# Crystals that contain sulfur: volume per atom, longitudinal speed of sound and Poisson's ratio

For 12 crystals that contain sulfur, the volume per atom, longitudinal speed of sound and Poisson's ratio were calculated with PBEsol using VASP. The results are given below.

| crystal | volume per atom (Å³) | longitudinal speed of sound (km/s) | Poisson's ratio |
|---|---|---|---|
| FeTeS (Pmn2_1) | 16.6 | 6.01 | 0.2077 |
| Mg3CdSeS3 (Pmm2) | 23.9 | 5.02 | 0.3606 |
| OsAsS (P2_1/c) | 16.2 | 5.92 | 0.2340 |
| AlInS2 (Pmn2_1) | 21.6 | 3.93 | 0.2129 |
| KIrS2 (P-3m1) | 20.0 | 4.66 | 0.2733 |
| TlAgS (Pnma) | 23.0 | 2.38 | 0.3270 |
| FeRuS4 (P2/m) | 14.0 | 7.77 | 0.2159 |
| MgZn2Cd3S6 (P3m1) | 22.5 | 4.69 | 0.3557 |
| Cd2HgSe2S (I-4m2) | 27.3 | 3.48 | 0.3724 |
| Li8SO3 (Pm-3m) | 9.7 | 8.15 | 0.2210 |
| Sn2SeS3 (R-3m) | 23.9 | 3.93 | 0.2355 |
| Cd4HgSe4S (R3m) | 27.7 | 3.50 | 0.3716 |

The largest volume per atom in the table belongs to Cd4HgSe4S, at 27.7 Å³. The smallest volume per atom belongs to Li8SO3, at 9.7 Å³. Where the longitudinal speed of sound is higher, the volume per atom is usually smaller. The tendency does not hold for Mg3CdSeS3 and AlInS2. Although Mg3CdSeS3 has the higher longitudinal speed of sound, 5.02 km/s compared with 3.93 km/s, its volume per atom of 23.9 Å³ is larger than the 21.6 Å³ of AlInS2.